Films with (11-20) faces: band gap and electron affinity

Using GPAW, the band gap and electron affinity were calculated at the PW91 level for 8 films with (11-20) faces, and the values are summarised in the following table. The geometries were taken from earlier relaxations performed with PBEsol.

| crystal | crystal structure | film | band gap (eV) | electron affinity (eV) |
|---|---|---|---|---|
| BaCaF4(11-20) | R-3m | 8.3 Å | 5.509 | 1.01 |
| CdS(11-20) | wurtzite | 10.3 Å | 1.763 | 4.33 |
| BeO(11-20) | wurtzite | 13.5 Å | 6.031 | 1.36 |
| GaAlAs2(11-20) | R3m | 14.0 Å | 0.818 | 4.22 |
| ScGaN2(11-20) | P3m1 | 8.4 Å | 1.862 | 2.57 |
| MgTiNi2Bi2(11-20) | R3m | 4.3 Å | 0.286 | 3.87 |
| Li2HCl(11-20) | R-3m | 11.6 Å | 3.651 | 1.79 |
| TiSiC2(11-20) | P3m1 | 4.9 Å | 0.439 | 3.84 |

Of the crystals considered, CdS(11-20) has the largest electron affinity, at 4.33 eV, whereas BaCaF4(11-20), at 1.01 eV, has the smallest. A larger band gap is, on the whole, accompanied by a smaller electron affinity. CdS(11-20) and MgTiNi2Bi2(11-20) depart from this pattern: with 1.763 eV against 0.286 eV, CdS(11-20) has the larger band gap, yet its electron affinity of 4.33 eV is larger than the 3.87 eV found for MgTiNi2Bi2(11-20).